We calculate the band gap and formation energy of 7 crystals that contain tin. We use PBEsol and run the calculations in Quantum ESPRESSO. The table below shows the results. The column of mean atomic mass needs no calculation. The formula determines it.

```
crystal                 band gap (eV)  formation energy (eV/atom)  mean atomic mass (u)
NaLaSn2O6 (I-42m)                 2.0                     -2.1705                 49.53
CaLiSnHO4 (P2_1)                  2.7                     -1.9938                 28.84
Si4Ge2SnC3 (I-4m2)                0.0                      0.3755                 41.23
Sn2C3 (R3m)                       0.0                      1.2973                 54.69
CuAgAuSn (P3m1)                   0.0                      0.0583                121.77
BaSr2Sn4PbO12 (P4/mmm)            1.2                     -2.0771                 59.33
MgGeSnS3 (P3m1)                   0.2                     -0.6954                 51.97
```

Crystals with a larger band gap mostly have a lower formation energy. An exception is CaLiSnHO4 against NaLaSn2O6. Its band gap is larger (2.7 eV against 2.0 eV), yet its formation energy is higher (-1.9938 eV/atom against -2.1705 eV/atom). The mean band gap is 2.0 eV for the 3 crystals that contain oxygen and 0.1 eV for all others.